GPAW 26.7.0 calculations at the GLLB-SC level gave the minimum direct gaps of the 21 crystals that contain selenium listed here. Structure relaxation was done separately, with PBEsol. No calculation enters the mean atomic mass, which follows from the formula.

```
crystal        structure  minimum direct gap (eV)  mean atomic mass (u)
Pb6Te5Se            P2/m                    1.050                   163
Pb4Te2SeS           C2/m                    1.125                   149
RbAu3Se2           P-3m1                    3.023                   139
MgPb3Te2Se2         P3m1                    1.883                   132
Pb2SeS              C2/m                    0.860                   131
ZnPb5SeS5             P2                    1.679                   112
Cd2TeSe              R3m                    0.824                   108
BeCd2PbSe4          Pmm2                    2.035                    95
Cd2SeS               R3m                    1.703                    84
Zn4Te2SeS             Cm                    1.039                    78
FePdAs2Se2          P2_1                    0.849                    78
Zn4TeSe3            P3m1                    1.153                    78
K2SeBr6            Fm-3m                    3.179                    71
Zn2CdSeS2          I-4m2                    2.540                    64
Zn3CdSeS3             Pm                    2.891                    60
Mg2Sn2SeS3            Cm                    1.718                    58
MgZn3Se2S2          P3m1                    3.140                    55
MgSe         zinc blende                    5.032                    52
Zn3BeSeS3           P3m1                    3.417                    48
Zn2Be2SeS3          P3m1                    3.873                    40
Mg3ZnSeS3           Pmm2                    4.819                    39
```

The minimum direct gap is largest for MgSe (5.032 eV) and smallest for Cd2TeSe (0.824 eV). Crystals with a higher mean atomic mass mostly have a smaller minimum direct gap.

RbAu3Se2 runs against this: its mean atomic mass is higher than that of Zn4Te2SeS (139 u against 78 u), but its minimum direct gap is larger (3.023 eV against 1.039 eV). Another pair runs against the tendency: MgPb3Te2Se2 has the higher mean atomic mass (132 u, against 78 u for FePdAs2Se2) but the larger minimum direct gap (1.883 eV, against 0.849 eV). The 6 crystals that contain tellurium have a mean minimum direct gap of 1.179 eV, the others one of 2.717 eV.